# Crystals that contain chlorine: calculated elastic constant C44, band gap and elastic constant C11

Listed below are elastic constant C44, band gap and elastic constant C11 for 9 crystals that contain chlorine. None of the values is measured, since all come from rVV10 calculations in the unnamed plane-wave code.

\begin{tabular}{lrrrr}
\hline
crystal & structure & C44 (GPa) & band gap (eV) & C11 (GPa) \\
\hline
ZrCu2Cl6 & R-3 & 5 & 1.503 & 41.4 \\
Au2ReCl6 & R-3 & 6 & 0.281 & 30.6 \\
TiGaCl6 & R3 & 6 & 0.291 & 51.9 \\
ZnCl2 & R-3m & 6 & 3.715 & 73.7 \\
CdGe2Cl6 & P-3m1 & 7 & 2.465 & 49.8 \\
CuH12C4N20Cl2 & P4nc & 9 & 0.738 & 35.5 \\
PbCl2 & P3m1 & 11 & 2.583 & 40.2 \\
Au5HCl4 & I4/mmm & 14 & 0.000 & 21.2 \\
La2SeCl2F2 & R-3m & 16 & 2.478 & 126.7 \\
\hline
\end{tabular}

In most cases, a larger band gap goes with a higher elastic constant C11. A counterexample is found in PbCl2 and TiGaCl6. With 2.583 eV against 0.291 eV, PbCl2 has the larger band gap. With 40.2 GPa against 51.9 GPa, its elastic constant C11 is still lower than that of TiGaCl6.